## Table of maximum atomic spin moment, degree of spin polarisation near the Fermi level and density of states near the Fermi level for crystals that contain iron

For 10 crystals that contain iron, the maximum atomic spin moment, degree of spin polarisation near the Fermi level and density of states near the Fermi level were calculated with SCAN in GPAW 26.7.0 and collected in the table below. Structural relaxation had been carried out earlier with a different method, PBEsol. The mean atomic mass listed for each crystal followed from its formula and was not computed.

```
crystal    structure  max. spin moment of an atom (μB)  degree of spin polarisation (%)  mean atomic mass (u)  DOS within 0.2 eV of the Fermi level (states/eV per atom)
Ba2FeMoO6      Fm-3m                             3.861                           100.00                    52                                                       0.18
MnAlFePt       F-43m                             3.168                            87.67                    83                                                       0.56
Fe2CoPd       P4/mmm                             3.072                            40.37                    69                                                       0.41
FeNi       CsCl type                             3.040                            77.64                    57                                                       1.21
FeNi            R-3m                             2.796                            67.73                    57                                                       0.81
Sr2FeCuO6      Fm-3m                             2.505                            75.20                    39                                                       0.32
FeMo2B2       P4/mbm                             2.051                             1.80                    54                                                       0.46
AlFe2B2         Cmmm                             1.546                            33.29                    32                                                       0.18
Fe2TeC        Pmc2_1                             1.111                             2.08                    63                                                       0.38
Fe2CS         Pmc2_1                             0.533                             1.09                    39                                                       0.29
```

The crystals with the higher density of states near the Fermi level generally also had the higher mean atomic mass. Compared with Fe2CoPd, FeNi (CsCl type) had a higher density of states near the Fermi level, 1.21 states/eV per atom against 0.41 states/eV per atom, but a lower mean atomic mass, 57 u against 69 u, contrary to the tendency.